I have now computed Fermi velocity, density of states near the Fermi level and mean nearest-neighbour distance for 9 crystals that contain zinc with r2SCAN, running VASP, and the results are collected in the following table.

| crystal | structure | mean Fermi velocity (×10⁵ m/s) | DOS within 0.2 eV of the Fermi level (states/eV per atom) | mean nearest-neighbour distance (Å) |
|---|---|---|---|---|
| Zn3Bi | I4/mmm | 13.73 | 0.29 | 3.0283 |
| ZnAl2 | CdI2 type | 13.29 | 0.33 | 2.7908 |
| Zn2AsBr | R-3m | 7.00 | 0.17 | 2.6471 |
| ScTaZnPt | P4mm | 4.05 | 0.64 | 2.7874 |
| ZrZn | CsCl type | 3.53 | 0.23 | 2.8792 |
| TiZn2Pd | Heusler | 3.27 | 0.48 | 2.6532 |
| V3Zn | Cu3Au type | 3.24 | 0.80 | 2.6680 |
| ZnNiRu2 | P4/mmm | 3.22 | 1.23 | 2.5787 |
| ZnCuIN | R3m | 2.96 | 0.75 | 2.3009 |

On the whole, a higher Fermi velocity is mostly found in the crystals whose mean nearest-neighbour distance is larger. The trend does not hold for ZrZn and Zn2AsBr. Although the mean nearest-neighbour distance of ZrZn is larger (2.8792 Å compared with 2.6471 Å), its Fermi velocity of 3.53 ×10⁵ m/s is lower than the 7.00 ×10⁵ m/s of Zn2AsBr. The mean nearest-neighbour distance of ZnAl2, 2.7908 Å, is close to that of ScTaZnPt, 2.7874 Å. The Fermi velocity is not, since I get 13.29 ×10⁵ m/s and 4.05 ×10⁵ m/s.